## Minimum direct gap, maximum zone-centre phonon frequency without LO shift and formation energy of crystals of space group I-4

This table covers 12 crystals of space group I-4. Listed are minimum direct gap, maximum zone-centre phonon frequency without LO shift and formation energy, calculated at the HSE06 level with the unnamed plane-wave code. Mean atomic mass comes directly from the chemical formula, not from the calculations.

| crystal | minimum direct gap (eV) | max. phonon at Γ, no LO shift (cm⁻¹) | mean atomic mass (u) | formation energy (eV/atom) |
|---|---|---|---|---|
| LiAgB2Te4 | 2.074 | 552.4 | 80.85 | −0.094 |
| Zn2SiSnP4 | 2.203 | 469.9 | 50.18 | −0.318 |
| LiAgB2Se4 | 2.935 | 615.3 | 56.54 | −0.401 |
| In2AgAuS4 | 0.908 | 327.4 | 82.84 | −0.470 |
| Zn2GaPN4 | 4.409 | 905.3 | 35.94 | −0.513 |
| NaGa2AgTe4 | 1.617 | 207.3 | 97.59 | −0.538 |
| MgAg2GeSe4 | 1.597 | 276.9 | 78.57 | −0.576 |
| LiAl2AgTe4 | 2.748 | 329.4 | 84.90 | −0.681 |
| NaCdAgSiS4 | 2.932 | 525.0 | 49.95 | −0.783 |
| LiAl2AgSe4 | 3.176 | 369.8 | 60.58 | −1.006 |
| LiAl2AgS4 | 4.131 | 442.3 | 37.13 | −1.171 |
| LiAgB2O4 | 5.302 | 969.5 | 25.05 | −1.883 |

In most pairs of crystals, the one with the higher maximum zone-centre phonon frequency without LO shift has the lower mean atomic mass. LiAgB2Te4 and LiAl2AgS4 run against this tendency. LiAgB2Te4 has the higher maximum zone-centre phonon frequency without LO shift, 552.4 cm⁻¹ against 442.3 cm⁻¹, yet its mean atomic mass is higher: 80.85 u against 37.13 u.

At the top of the maximum zone-centre phonon frequency without LO shift range is LiAgB2O4 with 969.5 cm⁻¹. At the bottom is NaGa2AgTe4 with 207.3 cm⁻¹. Of the crystals, 3 contain boron. Their maximum zone-centre phonon frequency without LO shift averages 712.4 cm⁻¹, against 428.1 cm⁻¹ for the remainder. Maximum zone-centre phonon frequency without LO shift decreases steadily down the group: LiAl2AgS4 442.3 cm⁻¹, LiAl2AgSe4 369.8 cm⁻¹, LiAl2AgTe4 329.4 cm⁻¹.